This table holds calculated formation energy, band gap and effective electron mass for 11 crystals of space group C2. The method was PBEsol, and the program was VASP 6.6.1.

| crystal | formation energy (eV/atom) | band gap (eV) | electron mass (mₑ) |
|---|---|---|---|
| LuYTa2O8 | -3.3399 | 3.924 | 1.4 |
| CaZrTa2O8 | -3.1648 | 3.526 | 1.1 |
| ScIn3Si4O14 | -2.5776 | 3.179 | 0.4 |
| Ge2SeS3 | -0.3067 | 1.970 | 0.7 |
| AuSbP2O7 | -1.6209 | 1.882 | 1.2 |
| Al2CdTe2Se2 | -0.5765 | 1.519 | 0.2 |
| Al2GaIn2N5 | -0.7084 | 1.442 | 0.2 |
| Na4SiCS6 | -0.6991 | 1.302 | 0.9 |
| Ge3SnSe8 | -0.2313 | 1.240 | 0.2 |
| Al2Cu2Te3S | -0.4009 | 0.999 | 0.2 |
| LiIn5Te8 | -0.3532 | 0.430 | 0.1 |

A higher formation energy tends to go with a smaller band gap, with some exceptions. The tendency fails for Ge2SeS3 and Na4SiCS6: formation energy -0.3067 eV/atom against -0.6991 eV/atom, band gap 1.970 eV against 1.302 eV. The crystal with the higher formation energy, Ge2SeS3, has the larger band gap.